### Comparison of crystals of space group R3m by calculated density, elastic constant C11 and bulk modulus

For 12 crystals of space group R3m, the density, elastic constant C11 and bulk modulus were calculated with LDA using CP2K 2026.2, and the results are given in the table.

```
crystal	density (g/cm³)	C11 (GPa)	bulk modulus (GPa)
Hg2AsBr	7.65	65.01	36.4
ZnSnSe2	5.54	78.69	32.1
GaTlGe2Te2	6.53	79.43	33.5
GeBi2Se4	7.29	82.33	39.7
Sc2Te2Se	5.34	90.92	35.5
Sb2Te2Se	6.57	91.76	46.8
Sb2Te2S	6.28	94.03	48.9
BiAsTe2S	6.98	100.25	40.9
AlInSbN	5.53	106.12	75.7
GeAs2Te3S	6.17	106.38	47.9
AlBAs2	4.41	174.47	93.1
B2PN	3.24	469.16	228.5
```

- Crystals with a higher bulk modulus tend to have a higher elastic constant C11 as well.
- Counter to the trend, Hg2AsBr shows an elastic constant C11 of 65.01 GPa, which is lower than the 79.43 GPa found for GaTlGe2Te2, even though Hg2AsBr has the higher bulk modulus (36.4 GPa against 33.5 GPa).
- The elastic constant C11 is highest for B2PN (469.16 GPa) and lowest for Hg2AsBr (65.01 GPa).